# Crystals that contain tellurium: elastic constant C13 and elastic constant C33

Listed here are 8 crystals that contain tellurium together with their elastic constant C13 and elastic constant C33. The values were computed with PBE+D3(BJ) in the unnamed code.

| crystal | structure | C13 (GPa) | C33 (GPa) |
|---|---|---|---|
| ReTeS | P6_3mc | 34.3 | 69.4 |
| BiPTe2Se | R3m | 28.6 | 51.0 |
| TaTeS | P-6m2 | 23.7 | 72.1 |
| NbWTe2S2 | P3m1 | 15.0 | 67.2 |
| Ga3InTe2Se2 | P3m1 | 13.6 | 33.5 |
| GaInTe2 | R3m | 12.7 | 32.7 |
| ZrHf2Te3Se3 | P3m1 | 11.4 | 48.6 |
| AlGaTe2 | P3m1 | 9.8 | 33.6 |

Among these crystals the elastic constant C33 is highest for TaTeS (72.1 GPa) and lowest for GaInTe2 (32.7 GPa). In general, the elastic constant C33 is higher where the elastic constant C13 is higher. Against the tendency, Ga3InTe2Se2 shows a higher elastic constant C13 than ZrHf2Te3Se3 (13.6 GPa against 11.4 GPa) together with a lower elastic constant C33 (33.5 GPa against 48.6 GPa).